# Computed density of states near the Fermi level and maximum zone-centre phonon frequency without LO shift for crystals of space group P-6m2

Calculated with optB88-vdW in CP2K, the density of states near the Fermi level and maximum zone-centre phonon frequency without LO shift of 12 crystals of space group P-6m2 are collected in the table below.

| crystal | DOS within 0.2 eV of the Fermi level (states/eV per atom) | max. phonon at Γ, no LO shift (cm⁻¹) |
|---|---|---|
| InPbAsI2 | 0.13 | 237.94 |
| HfWN2 | 0.27 | 601.56 |
| HfTiN2 | 0.28 | 659.73 |
| Al6CuIr | 0.34 | 378.81 |
| TaNbC2 | 0.40 | 730.32 |
| NbMoN2 | 0.47 | 563.11 |
| TaSnS4 | 0.49 | 380.78 |
| Ta2CN | 0.52 | 662.55 |
| NbWTe4 | 0.55 | 244.64 |
| NbSnS4 | 0.60 | 364.20 |
| TiWTe2S2 | 0.61 | 387.25 |
| HfMoN2 | 0.65 | 511.12 |

At 730.32 cm⁻¹, the maximum zone-centre phonon frequency without LO shift of TaNbC2 is the highest in the set. That of InPbAsI2, 237.94 cm⁻¹, is the lowest. For these crystals, knowing the density of states near the Fermi level says little about the maximum zone-centre phonon frequency without LO shift.